A table of crystals of space group Pmma with their mean nearest-neighbour distance, Young's modulus and Poisson's ratio

In this exercise we look at 6 crystals of space group Pmma. For each one, the mean nearest-neighbour distance, Young's modulus and Poisson's ratio were calculated with PBEsol, using the unnamed plane-wave code.

```
crystal,mean nearest-neighbour distance (Å),Young's modulus (GPa),Poisson's ratio
TaNbPd2,2.6838,147,0.388
TaNbC2,2.2213,406,0.293
TaMoN2,2.1701,481,0.281
TaVB4,1.9359,552,0.200
SrCaGe2O6,2.0320,308,0.225
VCrB4,1.8905,511,0.196
```

Now compare Young's modulus with Poisson's ratio. On the whole, the crystals with a higher Young's modulus are the ones whose Poisson's ratio is lower. A departure from this is found for TaNbC2 and SrCaGe2O6. Although the Young's modulus of TaNbC2 is higher (406 GPa versus 308 GPa), its Poisson's ratio is higher (0.293 versus 0.225).